**Computed values: net spin moments per atom of crystals of space group Pmmm that contain oxygen**

Below you will find 16 crystals of space group Pmmm that contain oxygen. Their net spin moments per atom were calculated with r2SCAN, and VASP was the program used. Before these calculations, the crystal structures had been relaxed with PBEsol. Only the mean atomic mass is not calculated here. It is simply derived from the formula of each crystal.

| crystal | net moment per atom (μB) | mean atomic mass (u) |
|---|---|---|
| SrMnCO2 | 0.00 | 37.31 |
| CdFeTeO | 0.00 | 77.96 |
| MnRuO4 | 0.02 | 36.67 |
| Hf3VO8 | 0.08 | 59.53 |
| Ba2NbRuO6 | 0.12 | 56.46 |
| TiNbV2O8 | 0.24 | 30.89 |
| Nb2VWO8 | 0.25 | 45.72 |
| HfNb2VO8 | 0.25 | 45.27 |
| HfNbV2O8 | 0.25 | 41.77 |
| HfV3O8 | 0.25 | 38.28 |
| SrCaTiMnO6 | 0.30 | 32.65 |
| Sr2MnGaO5F | 0.31 | 39.89 |
| Sr2MnAlO5F | 0.31 | 35.62 |
| Ba2FeSnO6 | 0.40 | 54.52 |
| CaFePb2O4 | 0.47 | 71.79 |
| Sr2CaFeO4 | 0.49 | 41.89 |

Compare HfNbV2O8 and Sr2CaFeO4: their mean atomic mass is nearly the same (41.77 u and 41.89 u), but their net spin moment per atom differs clearly (0.25 μB and 0.49 μB). A first guess might be that mean atomic mass and net spin moment per atom go together, but in this table they show no clear relation. Here is another way to group the data. Taking only the 3 crystals that contain calcium, the mean net spin moment per atom is 0.42 μB. All the others give 0.19 μB.